Calculated ionisation energy, electron affinity and minimum direct gap of films with (11-20) faces

Shown below are 11 films with (11-20) faces with their ionisation energy, electron affinity and minimum direct gap. All values were calculated with PBE using Quantum ESPRESSO 7.5. All structures used here had previously been relaxed with PBEsol.

| crystal | crystal structure | film | ionisation energy (eV) | electron affinity (eV) | minimum direct gap (eV) |
|---|---|---|---|---|---|
| AlAs(11-20) | wurtzite | 4.0 Å | 5.70 | 3.701 | 2.09 |
| LaAlH6(11-20) | R-3m | 9.7 Å | 5.28 | 3.134 | 2.75 |
| Si5Sn(11-20) | P3m1 | 4.0 Å, H-capped | 5.08 | 3.007 | 2.07 |
| BiSb(11-20) | R3m | 13.3 Å | 4.39 | 4.181 | 0.29 |
| Y2O3(11-20) | P-3m1 | 3.6 Å | 4.54 | 1.759 | 3.08 |
| Al2O3(11-20) | R-3 | 9.6 Å | 7.29 | 3.562 | 3.73 |
| MgO(11-20) | P6_3/mmc | 5.2 Å | 5.33 | 2.309 | 3.02 |
| Pb2TeSe(11-20) | R-3m | 8.9 Å | 4.71 | 3.764 | 0.97 |
| CsK3Tl2Br6(11-20) | – | 7 Å, Tl at the surface | 5.66 | 2.246 | 3.43 |
| CaPbTe2(11-20) | R-3m | 9.0 Å | 4.67 | 3.240 | 1.70 |
| InSb(11-20) | wurtzite | 9.2 Å | 4.75 | 3.704 | 1.09 |

There is a tendency for a higher ionisation energy to go with a larger minimum direct gap. Si5Sn(11-20) and Y2O3(11-20) go against this tendency. The ionisation energy of Si5Sn(11-20) is higher (5.08 eV against 4.54 eV), while its minimum direct gap is smaller: 2.07 eV against 3.08 eV.